### Surface energy, electron affinity, ionisation energy and minimum direct gap of films that contain cadmium

Let's start with the table. It has 12 films that contain cadmium, and the surface energy, electron affinity, ionisation energy and minimum direct gap for each come from calculations with PBEsol in Quantum ESPRESSO.

```
crystal,crystal structure,film,surface energy (J/m²),electron affinity (eV),ionisation energy (eV),minimum direct gap (eV)
CdO(110),zinc blende,5.4 Å,0.84,4.8,5.583,0.760
Ga4CdAs4S(11-20),R3m,6.0 Å,0.66,4.7,5.163,0.637
CdAg2SiTe4(100),I-42m,9.4 Å,0.50,4.7,5.175,0.608
CdPbS2(10-10),R-3m,4.6 Å,0.39,3.8,5.220,1.666
Mg2Cd2HgS5(11-20),R3m,4.1 Å,0.39,3.8,6.003,2.193
Cd5Se4S(100),Immm,3.9 Å,0.37,4.1,5.577,1.598
ZnCdNCl(11-20),R3m,6.9 Å,0.36,4.0,5.123,1.161
MgZn3CdSe5(100),Imm2,4.1 Å,0.34,3.6,5.743,2.171
Cd2HgSeS2(11-20),P3m1,4.2 Å,0.27,4.0,5.699,1.695
ZnCdHgSe3(11-20),P3m1,8.4 Å,0.26,4.5,5.576,1.123
ZnCd2Te3(11-20),P3m1,9.0 Å,0.25,3.7,5.253,1.547
ZnCdTe2(11-20),P3m1,8.8 Å,0.23,3.6,5.387,1.806
```

There's a tendency here. Where the surface energy is higher, the electron affinity is usually larger as well. If you compare CdPbS2(10-10) with ZnCdHgSe3(11-20), it goes against the trend. CdPbS2(10-10) has the higher surface energy (0.39 J/m² against 0.26 J/m²), and still its electron affinity (3.8 eV) is smaller than that of ZnCdHgSe3(11-20) (4.5 eV). Among these crystals, CdO(110) has the highest surface energy, 0.84 J/m², while ZnCdTe2(11-20) has the lowest, 0.23 J/m². For the surface energy, the 5 crystals that contain zinc give a mean of 0.29 J/m², and all the others a mean of 0.49 J/m².